For 12 crystals of three elements, the densities were calculated at the LDA level in GPAW. The results are tabulated below. No calculation was needed for the mean atomic mass, which followed from the formula.

| crystal | mean atomic mass (u) | density (g/cm³) |
|---|---|---|
| Al4As3P (P3m1) | 45.5 | 3.5 |
| K2TaCl6 (Fm-3m) | 52.4 | 3.7 |
| SiSeS (P3m1) | 46.4 | 4.1 |
| BaFe2S4 (I4/m) | 53.9 | 4.8 |
| Co2NiSi6 (P-3m1) | 38.3 | 5.1 |
| GaInSe2 (P-6m2) | 85.6 | 5.6 |
| BaCu3O4 (Cmmm) | 49.0 | 5.7 |
| YGaN2 (I-42d) | 46.7 | 6.0 |
| In4As3N (Pmm2) | 87.3 | 6.2 |
| CoSiGe (half-Heusler) | 53.2 | 6.7 |
| HfTiGe2 (P4/mmm) | 92.9 | 8.7 |
| HfPtSe4 (P-3m1) | 114.9 | 8.9 |

In most cases, the crystals with the higher mean atomic mass also showed the higher density. Against the tendency, BaFe2S4 shows a higher mean atomic mass than YGaN2 (53.9 u vs. 46.7 u), while its density is lower (4.8 g/cm³ vs. 6.0 g/cm³). The lower density of BaFe2S4 compared with YGaN2 came from its volume per atom of 18.713 Å³, against 12.807 Å³. Density equals mean atomic mass divided by volume per atom, so the larger volume outweighed the heavier atoms of BaFe2S4. A pair with almost equal mean atomic mass but distinct density was K2TaCl6 and CoSiGe: 52.4 u and 53.2 u, against 3.7 g/cm³ and 6.7 g/cm³.